Here are 10 point defects in crystals that contain tellurium. The columns show change in volume per atom and distance to the site's neighbours. These are calculated values. The method is PBE+D3(BJ), and the program is VASP.

| crystal | crystal structure | defect | change in volume (%) | mean distance to neighbours (Å) |
|---|---|---|---|---|
| CdMoTeO6 | P-42_1m | Cu-doped, cell of 36 atoms | −1.85 | 2.01 |
| Mo4TeS7 | Pm | 25% Fe | −2.24 | 2.40 |
| Mo4Te3SeS4 | Cm | V-doped, cell of 24 atoms | −1.17 | 2.41 |
| GaIn3TeSe3 | P3m1 | 8.33% As | −0.43 | 2.60 |
| WMoTeS3 | P3m1 | Br-doped, cell of 24 atoms | 1.51 | 2.65 |
| Ga2In2TeSe3 | P3m1 | Cl-doped, cell of 32 atoms | 0.31 | 2.72 |
| In4Te2SeS | P3m1 | Sb-doped, cell of 32 atoms | 1.89 | 2.80 |
| TeSe | P3_221 | Sb-doped, +1.6% biaxial strain in the (0001) plane, cell of 24 atoms | −0.02 | 2.91 |
| Hf4TeSe7 | Pm | 7.14% Bi | 1.06 | 3.02 |
| GaInTe2 | P-6m2 | 25% Pb | 0.77 | 3.06 |

There is a trend here. Where the change in volume per atom is larger, the distance to the site's neighbours is mostly larger as well. Br-doped WMoTeS3 and Sb-doped TeSe break this trend. Br-doped WMoTeS3 has the larger change in volume per atom of the two, 1.51 % against −0.02 %. Yet its distance to the site's neighbours is smaller: 2.65 Å against 2.91 Å. The mean distance to the site's neighbours is 2.37 Å for the 4 crystals that contain molybdenum. It is 2.85 Å for the remaining ones. GaInTe2 with 25% Pb has the largest distance to the site's neighbours in the table, at 3.06 Å. Cu-doped CdMoTeO6 has the smallest, at 2.01 Å.